# Crystals with the half-Heusler structure: effective hole mass and band gap

We collect here the effective hole mass and band gap of 9 crystals with the half-Heusler structure. PBE calculations in FLEUR MaX-R8.1 provide every value. A prior relaxation with PBEsol supplies the crystal structures for these calculations.

```
crystal  hole mass (mₑ)  band gap (eV)
HfPtGe              0.3          1.173
TaFeSb              0.9          0.871
ZrNiGe              0.6          0.733
ZrCoBi              1.2          1.019
VCoSi               0.7          0.565
ZrCoP               1.2          1.314
TiNiGe              0.9          0.678
HfNiGe              0.5          0.623
LiZnP               0.2          1.272
```

At the top of the range in band gap stands ZrCoP with 1.314 eV. At the bottom stands VCoSi with 0.565 eV. The effective hole mass varies from crystal to crystal without any evident link to the band gap. Averaged over the 3 crystals that contain nickel, the band gap comes to 0.678 eV, compared with 1.036 eV for the rest.